Collected here are 10 crystals with the zinc-blende structure together with their lattice parameter a and density, as calculated in GPAW with BLYP.

```
crystal  a (Å)  density (g/cm³)
GaF      5.703             3.18
HgSe     6.422             7.01
BeTe     5.743             4.79
InAs     6.314             5.01
SiC      4.419             3.08
GaP      5.626             3.76
BP       4.597             2.85
BeS      4.925             2.28
BN       3.643             3.41
InP      6.061             4.35
```

The highest density belongs to HgSe (7.01 g/cm³) and the lowest to BeS (2.28 g/cm³). On the whole, the lattice parameter a is larger where the density is higher, although the rule is not strict. BN and BeS provide a counterexample. The density of BN is higher (3.41 g/cm³ against 2.28 g/cm³), but the lattice parameter a of BN is smaller (3.643 Å against 4.925 Å). With BLYP, the calculated volumes are generally a little larger than measured, and the densities correspondingly a little too low.